Using UPET, I obtained the volume per atom, formation energy and density of 16 crystals of space group Cc at the PET-MAD-S 1.6 level. These calculated values are listed in the table.

```
crystal      volume per atom (Å³)  formation energy (eV/atom)  density (g/cm³)
AlGaS3                      21.90                     -1.0591             2.93
Li2GeS3                     20.33                     -1.0589             2.49
Zn2CdSe3                    24.59                     -0.8297             5.40
In2S3                       26.10                     -0.7640             4.15
Si3Ge3N8                    11.37                     -0.7292             4.32
In2Se3                      29.46                     -0.6853             5.26
Al3As2P                     22.10                     -0.6532             3.28
GaAgSeS                     23.09                     -0.5983             5.19
ZnCd2Te3                    32.79                     -0.5841             5.68
Ga3AsP2                     21.04                     -0.4905             4.55
Zn2Cd2SnTe5                 33.61                     -0.4408             5.50
GaIn2AsP2                   24.59                     -0.4009             4.91
Ga2BP3                      16.89                     -0.3975             3.98
Ga3Sb2As                    26.73                     -0.2928             5.46
Al2GaSb3                    29.35                     -0.2495             4.61
Si5GeP8                     20.90                     -0.0041             2.62
```

- In this set, the formation energy is highest for Si5GeP8 and lowest for AlGaS3, at -0.0041 eV/atom and -1.0591 eV/atom respectively.
- The formation energy and the density show no consistent relation across these crystals.
- Averaged over the 4 crystals that contain sulfur, the formation energy is -0.8701 eV/atom. For the other crystals the mean is -0.4798 eV/atom.